# The density of states near the Fermi level and Fermi velocity of crystals that contain palladium

Using FLEUR and WC, we calculated the density of states near the Fermi level and Fermi velocity for 18 crystals that contain palladium, and the table shows the results. Before these calculations, the structures had been relaxed with r2SCAN. Mean atomic masses need no calculations of this kind, since the formula fixes them.

```
crystal      structure  mean atomic mass (u)  DOS within 0.2 eV of the Fermi level (states/eV per atom)  mean Fermi velocity (×10⁵ m/s)
In2Pd           I4/mmm                   112                                                      0.245                          11.244
Mg2InPd          F-43m                    67                                                      0.247                          11.163
InCd2Pd          F-43m                   112                                                      0.262                          11.229
Mg2PdPt        Heusler                    88                                                      0.367                           7.745
Li2InPd          F-43m                    59                                                      0.372                           8.833
Al2Pd     antifluorite                    53                                                      0.386                          10.578
PdSn2         fluorite                   115                                                      0.400                           9.503
Hg2Pd           P4/mmm                   169                                                      0.410                           7.313
Pd3Sn            Fm-3m                   109                                                      0.433                           8.106
AuPd              R-3m                   152                                                      0.728                           4.725
MnNiPdPt          P2/m                   104                                                      0.775                           3.831
ScPdSn    half-Heusler                    90                                                      0.950                           3.322
FeCo2Pd         I4/mmm                    70                                                      1.006                           3.134
TiPd            P4/nmm                    77                                                      1.085                           2.559
ZrPd         CsCl type                    99                                                      1.173                           4.846
CrNiPdPt          P2/m                   103                                                      1.373                           2.670
FePd         CsCl type                    81                                                      1.441                           2.776
PdRh2             Immm                   104                                                      1.785                           3.135
```

Here density of states near the Fermi level and Fermi velocity pull in opposite directions. Where the density of states near the Fermi level is higher, the Fermi velocity is usually lower. Compare PdRh2 with TiPd. PdRh2 has a higher density of states near the Fermi level, 1.785 states/eV per atom against 1.085 states/eV per atom, and still its Fermi velocity, at 3.135 ×10⁵ m/s, is higher than that of TiPd, at 2.559 ×10⁵ m/s. Of all the crystals here, PdRh2 has the highest density of states near the Fermi level (1.785 states/eV per atom) and In2Pd the lowest (0.245 states/eV per atom).